# Density, minimum direct gap and volume per atom of crystals of space group P-6m2

Calculations with optB86b-vdW in VASP yielded the density, minimum direct gap and volume per atom of 7 crystals of space group P-6m2, which are listed below.

\begin{tabular}{lrrr}
\hline
crystal & density (g/cm³) & minimum direct gap (eV) & volume per atom (Å³) \\
\hline
B2PN & 2.10 & 0.5 & 13.148 \\
Mg2ZnO3 & 3.97 & 2.4 & 11.284 \\
AlBN2 & 2.46 & 2.3 & 11.108 \\
YHSe & 5.70 & 2.0 & 16.409 \\
GaBPN & 3.31 & 0.9 & 15.732 \\
WMoSe2S2 & 7.24 & 0.6 & 19.171 \\
InSe & 5.42 & 0.2 & 29.700 \\
\hline
\end{tabular}

- In general, a larger volume per atom is accompanied by a higher density.
- An exception is B2PN: its volume per atom (13.148 Å³) is larger than that of Mg2ZnO3 (11.284 Å³), yet its density (2.10 g/cm³) is lower than that of Mg2ZnO3 (3.97 g/cm³).
- The relation used here is that density equals the mean atomic mass divided by the volume per atom. The factor 1.6605 converts this quotient from u/Å³ into g/cm³.